The table lists volume per atom, elastic constant C11 and bulk modulus for 12 crystals that contain silver. All values were obtained from PET-OMAD-S calculations in UPET.

<table>
<tr><th>crystal</th><th>structure</th><th>volume per atom (Å³)</th><th>C11 (GPa)</th><th>bulk modulus (GPa)</th></tr>
<tr><td>GaAgSiSe4</td><td>I-4</td><td>24.6</td><td>52.12</td><td>35.45</td></tr>
<tr><td>Ca4Ag2PbBi</td><td>R-3m</td><td>26.6</td><td>71.32</td><td>40.01</td></tr>
<tr><td>GaAgSe2</td><td>I-42d</td><td>24.3</td><td>73.38</td><td>56.79</td></tr>
<tr><td>BeAg2SnSe4</td><td>I-42m</td><td>23.8</td><td>66.27</td><td>57.21</td></tr>
<tr><td>AgTe3</td><td>Im-3m</td><td>27.4</td><td>117.07</td><td>58.13</td></tr>
<tr><td>AlAgS2</td><td>I-42d</td><td>20.7</td><td>90.11</td><td>71.34</td></tr>
<tr><td>Al2CuAgS4</td><td>I-42m</td><td>19.3</td><td>101.90</td><td>80.01</td></tr>
<tr><td>ZrZnAg2</td><td>Heusler</td><td>17.2</td><td>124.89</td><td>115.81</td></tr>
<tr><td>ScAgO2</td><td>P6_3/mmc</td><td>13.5</td><td>201.57</td><td>133.59</td></tr>
<tr><td>TiAg2WO6</td><td>R3</td><td>11.4</td><td>218.75</td><td>145.35</td></tr>
<tr><td>TaAlAgRu</td><td>F-43m</td><td>15.4</td><td>194.11</td><td>189.33</td></tr>
<tr><td>AgMo3</td><td>Pm-3n</td><td>15.4</td><td>405.70</td><td>238.06</td></tr>
</table>

The data show a tendency for bulk modulus to be higher where elastic constant C11 is higher. For Ca4Ag2PbBi and BeAg2SnSe4, the trend is reversed: 71.32 GPa against 66.27 GPa in elastic constant C11, but 40.01 GPa against 57.21 GPa in bulk modulus, so the bulk modulus of Ca4Ag2PbBi is lower. The 3 crystals that contain selenium have a mean elastic constant C11 of 63.92 GPa, the others 169.49 GPa.